Calculated gap between filled and empty levels and maximum atomic spin moment of mercury-doped crystals that contain oxygen

For 12 mercury-doped crystals that contain oxygen, the gap between filled and empty levels and maximum atomic spin moment were calculated with HSE06, using VASP. The results are given in the table below. Prior to the calculations, each crystal structure had been relaxed with r2SCAN.

| crystal | crystal structure | defect | gap between filled and empty levels (eV) | max. spin moment of an atom (μB) |
|---|---|---|---|---|
| Ga4CdO7 | C2/c | Hg-doped, cell of 24 atoms | 1.436 | 0.546 |
| NaIO2F2 | Cmcm | Hg-doped, cell of 24 atoms | 1.205 | 0.486 |
| LaInCu2O4 | C2/m | Hg-doped, cell of 32 atoms | 0.355 | 0.426 |
| LiNbO3 | R-3 | Hg-doped, cell of 40 atoms | 0.801 | 0.386 |
| CaTaAlO5 | C2/c | Hg-doped, cell of 32 atoms | 0.955 | 0.318 |
| LaAlO3 | R-3c | Hg-doped, cell of 70 atoms | 0.757 | 0.247 |
| Al2O3 | R-3c | Hg-doped, cell of 70 atoms | 0.652 | 0.204 |
| In2Si2O7 | C2/m | Hg-doped, cell of 33 atoms | 1.080 | 0.190 |
| LaGaO3 | R-3c | Hg-doped, cell of 30 atoms | 0.021 | 0.187 |
| InGaZnO4 | R3m | Hg-doped, cell of 28 atoms | 0.000 | 0.161 |
| GaInO3 | P6_3/mmc | Hg-doped, cell of 40 atoms | 0.000 | 0.151 |
| AlAgO2 | R-3m | Hg-doped, cell of 28 atoms | 0.000 | 0.127 |

The maximum atomic spin moment ranges from 0.127 μB for Hg-doped AlAgO2 to 0.546 μB for Hg-doped Ga4CdO7. On the whole, a larger maximum atomic spin moment goes together with a larger gap between filled and empty levels in this table.

One exception concerns Hg-doped LaInCu2O4 and Hg-doped In2Si2O7. The maximum atomic spin moment is larger for Hg-doped LaInCu2O4 (0.426 μB) than for Hg-doped In2Si2O7 (0.190 μB), while the gap between filled and empty levels of Hg-doped LaInCu2O4, at 0.355 eV, is smaller than that of Hg-doped In2Si2O7, at 1.080 eV. For Hg-doped In2Si2O7 and Hg-doped LaGaO3, the maximum atomic spin moment is nearly equal (0.190 μB and 0.187 μB), while the gap between filled and empty levels differs markedly (1.080 eV and 0.021 eV).